### Table of transverse speed of sound, Young's modulus and mean nearest-neighbour distance for crystals of space group Pmc2_1 that contain oxygen

Each row of the table is one of 7 crystals of space group Pmc2_1 that contain oxygen, with its transverse speed of sound, Young's modulus and mean nearest-neighbour distance as obtained from PBEsol calculations in the unnamed plane-wave code.

```
crystal,transverse speed of sound (km/s),Young's modulus (GPa),mean nearest-neighbour distance (Å)
HfMoO5,1.638,32.74,1.8334
MoSnO5,1.646,29.26,1.8394
HfWO5,1.479,32.64,1.8432
HfTiO4,2.345,61.74,1.8903
ZrTiO4,2.721,57.59,1.8929
AlCdNO,3.066,139.72,1.9208
SrTaNO2,3.429,237.97,2.0812
```

Across most of the table, the crystals with a higher transverse speed of sound are also the ones with a larger mean nearest-neighbour distance. This does not hold for HfMoO5 and HfWO5. Although HfMoO5 has the higher transverse speed of sound of the two (1.638 km/s against 1.479 km/s), its mean nearest-neighbour distance is smaller, at 1.8334 Å against 1.8432 Å. Of the crystals in the table, SrTaNO2 has the largest mean nearest-neighbour distance, at 2.0812 Å, and HfMoO5 has the smallest, at 1.8334 Å.